The table lists the shear modulus and bulk modulus of 10 crystals of space group P4mm that contain bromine, calculated with PET-MAD-S 1.6 in UPET.

```
crystal,shear modulus (GPa),bulk modulus (GPa)
Zr2Ge2PBr,64,102
Th2BrN2Cl,40,63
Pb2BrClF2,19,45
NaSr2CBr,14,21
Rb2Na2PBr,9,17
NaSr2SiBr,9,15
Cs2Na2PBr,9,15
K2Na2PBr,9,16
CsSrBrCl2,8,17
CsTlBrF,5,15
```

There is a tendency for the bulk modulus to be higher where the shear modulus is higher. A departure from this pattern appears for NaSr2SiBr and CsSrBrCl2. The shear modulus is higher for NaSr2SiBr (9 GPa) than for CsSrBrCl2 (8 GPa), yet the bulk modulus is lower for NaSr2SiBr (15 GPa) than for CsSrBrCl2 (17 GPa).